This entry collects density, mean nearest-neighbour distance and formation energy for 8 crystals of two elements. The values come from r2SCAN+D3(BJ)-ATM calculations carried out in the unnamed code. Unlike the other columns, the mean atomic mass is fixed by the formula and was not calculated.

| crystal | structure | density (g/cm³) | mean nearest-neighbour distance (Å) | mean atomic mass (u) | formation energy (eV/atom) |
|---|---|---|---|---|---|
| CdH2 | fluorite | 5.954 | 2.180 | 38.14 | 0.5147 |
| SrGa2 | P6/mmm | 4.962 | 2.800 | 75.69 | -0.6100 |
| WSe2 | R3m | 9.065 | 2.530 | 113.93 | -0.6188 |
| Ta2S5 | Cmmm | 5.098 | 2.376 | 74.60 | -0.8259 |
| NbCl5 | Cmcm | 2.886 | 2.476 | 45.03 | -1.0801 |
| HfN | rock salt | 13.870 | 2.259 | 96.25 | -1.9335 |
| SiO2 | P4_2/mnm | 4.292 | 1.758 | 20.03 | -2.9291 |
| ZrO2 | Pca2_1 | 6.022 | 2.066 | 41.07 | -3.7643 |

There is a broad tendency for the mean atomic mass and the mean nearest-neighbour distance to rise together, with some exceptions. Compare HfN and NbCl5: the mean atomic mass is higher for HfN (96.25 u as opposed to 45.03 u), yet the mean nearest-neighbour distance of HfN is smaller, at 2.259 Å against 2.476 Å.